### Tabulated band gaps of crystals of space group R3m

The table below lists the band gaps of 14 crystals of space group R3m, as calculated with HSE06 in the unnamed code. The geometries were taken from an earlier relaxation with r2SCAN. The mean atomic mass listed in the table is obtained from the formula and not from the calculations.

```
crystal      band gap (eV)  mean atomic mass (u)
Si3Ge4C              0.000                 48.35
Mg2Cd3Te5            1.935                102.38
Ge11Pb3              0.000                101.47
Sc3AlInN5            1.993                 34.67
SnC                  1.647                 65.36
Ga5AsP3N             0.000                 53.05
InBAs2               0.000                 68.87
Mg2BeCd2Te5          2.285                 92.04
Si6GeC               0.000                 31.64
Si3Ge4Pb             0.000                 72.75
AlGa3InAs5           0.921                 72.56
Ga4SbAs2P            0.448                 72.68
GaIn6P7              1.267                 69.68
V2Ru3Ge2             0.797                 78.62
```

A mean band gap of 0.000 eV is obtained for the 3 crystals that contain silicon, against 1.027 eV for all others. The values of mean atomic mass do not follow those of band gap in any recognizable pattern here.